**Calculated maximum zone-centre phonon frequency without LO shift, Young's modulus, elastic constant C11 and lattice parameter a for crystals of space group P312**

The table below lists the maximum zone-centre phonon frequency without LO shift, Young's modulus, elastic constant C11 and lattice parameter a of 13 crystals of space group P312, all calculated with PET-OMat-S in UPET.

```
crystal,"max. phonon at Γ, no LO shift (cm⁻¹)",Young's modulus (GPa),C11 (GPa),a (Å)
TaCrAl10,382,176.55,180.47,4.9158
TaNbAl10,347,186.40,190.74,4.9830
TaMnAl10,393,175.40,186.92,4.8951
LaZrTaO6,711,141.94,256.43,5.4454
TaAl10Re,382,214.84,222.36,4.9123
TaAl10W,374,212.45,211.20,4.9382
Li2FeP2Te6,399,31.70,65.93,6.8318
Al10WMo,392,244.70,258.40,4.8910
TiMoN2,572,453.64,470.84,4.9574
HfMoN2,573,383.04,417.23,5.1344
NbAl10Mo,373,212.77,211.71,4.9339
CaSnPbCl6,226,28.93,43.77,7.2034
TaAl10Fe,394,169.12,189.29,4.8898
```

Across the table, the elastic constant C11 was generally higher for crystals whose Young's modulus was higher. Against this tendency, TaNbAl10 had a higher Young's modulus than LaZrTaO6 (186.40 GPa against 141.94 GPa) but an elastic constant C11 that was lower (190.74 GPa against 256.43 GPa).

Likewise, TaAl10Fe had an elastic constant C11 of 189.29 GPa while TaCrAl10 had one of 180.47 GPa, which was lower, even though TaCrAl10 had the higher Young's modulus (176.55 GPa against 169.12 GPa). In this set, the elastic constant C11 was highest for TiMoN2, with 470.84 GPa, and lowest for CaSnPbCl6, with 43.77 GPa. We compared the 4 crystals that contain molybdenum with the rest: their mean elastic constant C11 was 339.55 GPa, compared with 171.90 GPa for the others.